Below are 7 point defects in crystals that contain indium with their distance to the site's neighbours, change in volume per atom and density of states near the Fermi level. We computed them with r2SCAN, using the unnamed plane-wave code.

| crystal | crystal structure | defect | mean distance to neighbours (Å) | change in volume (%) | DOS within 0.4 eV of the Fermi level (states/eV per atom) |
|---|---|---|---|---|---|
| LaNbInC | P6_3mc | 12.5% Al | 3.4219 | -0.754 | 0.577 |
| In | hcp | Sn-doped, cell of 36 atoms | 3.3387 | 0.044 | 0.436 |
| Ti2In5 | P4/mbm | Nb-doped, cell of 28 atoms | 3.0176 | 0.034 | 0.579 |
| In3Pd2 | P-3m1 | Cd-doped, cell of 30 atoms | 2.7883 | -0.014 | 0.268 |
| In3Sb2P | P3m1 | S-doped, cell of 24 atoms | 2.6893 | -1.312 | 0.120 |
| In5CuSe8 | F-43m | Co-doped, cell of 28 atoms | 2.4801 | -3.412 | 0.209 |
| Hf4InN3 | P6_3/mmc | P-doped, cell of 48 atoms | 2.4010 | 1.884 | 0.236 |

Of all crystals here, LaNbInC with 12.5% Al has the largest distance to the site's neighbours (3.4219 Å) and P-doped Hf4InN3 the smallest distance to the site's neighbours (2.4010 Å). In most cases, the crystal with the higher density of states near the Fermi level also has the larger distance to the site's neighbours. P-doped Hf4InN3 and S-doped In3Sb2P break the trend. With 0.236 states/eV per atom, the density of states near the Fermi level of P-doped Hf4InN3 is higher than the 0.120 states/eV per atom of S-doped In3Sb2P. The distance to the site's neighbours of P-doped Hf4InN3 is smaller, though: 2.4010 Å against 2.6893 Å.